The table lists the band gaps of 8 crystals that contain aluminium, as calculated with mBJ in VASP 6.6.1. Before these calculations, the structures were relaxed with PBEsol. No calculation is involved in the mean atomic mass, which is fixed by the formula.

| crystal | mean atomic mass (u) | band gap (eV) |
|---|---|---|
| AlCuSn2P4 (I-4) | 56 | 1.22 |
| Al4SbAs2P (P-42m) | 51 | 1.31 |
| AlIn3N4 (P-43m) | 53 | 1.46 |
| Al2GeSnO6 (R3) | 34 | 2.24 |
| ScAl2BN4 (Pm) | 21 | 3.16 |
| LaAlO3 (cubic perovskite) | 43 | 4.24 |
| LaYAl2O6 (I-42m) | 38 | 4.95 |
| ScAl2GaO6 (Pm) | 26 | 5.27 |

In general, the band gap is smaller where the mean atomic mass is higher. One exception is given by LaAlO3 and Al2GeSnO6, with values of mean atomic mass of 43 u and 34 u and values of band gap of 4.24 eV and 2.24 eV. Here the crystal with the higher mean atomic mass, LaAlO3, has the larger band gap. A second departure is seen between LaYAl2O6 and ScAl2BN4. The mean atomic mass is higher for LaYAl2O6 (38 u) than for ScAl2BN4 (21 u), whereas the band gap is larger for LaYAl2O6 (4.95 eV) than for ScAl2BN4 (3.16 eV). The band gap ranges from 1.22 eV for AlCuSn2P4 to 5.27 eV for ScAl2GaO6. Averaged over the 4 crystals that contain oxygen, the band gap is 4.17 eV. The remaining crystals average 1.79 eV.